**Results for films that contain selenium: electron affinity, band gap and ionisation energy**

We calculated the electron affinity, band gap and ionisation energy of 12 films that contain selenium with LDA in SIESTA 5.4.2 and give the results in the table. Before these calculations, the structures had been relaxed with PBEsol.

| crystal | crystal structure | film | electron affinity (eV) | band gap (eV) | ionisation energy (eV) |
|---|---|---|---|---|---|
| HfTiSe4(110) | I4_1/amd | 6.2 Å | 5.30 | 0.83 | 6.1 |
| Ag2Se(100) | P2_12_12_1 | 4.5 Å | 4.38 | 1.38 | 5.8 |
| Cd2TeSe(11-20) | P3m1 | 13.3 Å | 4.35 | 1.16 | 5.5 |
| Ga2Se3(010) | Cc | 17.5 Å | 4.30 | 1.17 | 5.5 |
| CdPb2SeS2(10-10) | P-3m1 | 14.2 Å | 4.25 | 0.78 | 5.0 |
| Zn4HgTe2Se3(11-20) | R3m | 8.3 Å | 4.01 | 1.55 | 5.6 |
| MgSe(10-10) | wurtzite | 14.6 Å | 3.88 | 2.57 | 6.4 |
| ZnCdSeS(11-20) | P3m1 | 6.0 Å | 3.81 | 2.23 | 6.0 |
| Zn2Cd3Se2S3(11-20) | R3m | 4.1 Å | 3.78 | 2.41 | 6.2 |
| ZnCdSe2(010) | Cm | 4.1 Å | 3.49 | 2.62 | 6.1 |
| InTlSe2(101) | I4/mcm | 5.2 Å | 3.37 | 1.41 | 4.8 |
| Rb2CaHfSe4(010) | C2/m | 4.0 Å | 2.67 | 2.45 | 5.1 |

In most cases a crystal whose electron affinity is larger than another's has a band gap that is smaller. This does not hold for MgSe(10-10) against InTlSe2(101). With 3.88 eV its electron affinity is larger than the 3.37 eV of InTlSe2(101), but its band gap is larger: 2.57 eV compared with 1.41 eV. Ag2Se(100) and CdPb2SeS2(10-10) also go against the trend. Ag2Se(100) has the larger electron affinity (4.38 eV against 4.25 eV), yet its band gap is larger (1.38 eV against 0.78 eV). No crystal here has an electron affinity above that of HfTiSe4(110), which is 5.30 eV, and none has one below that of Rb2CaHfSe4(010), which is 2.67 eV.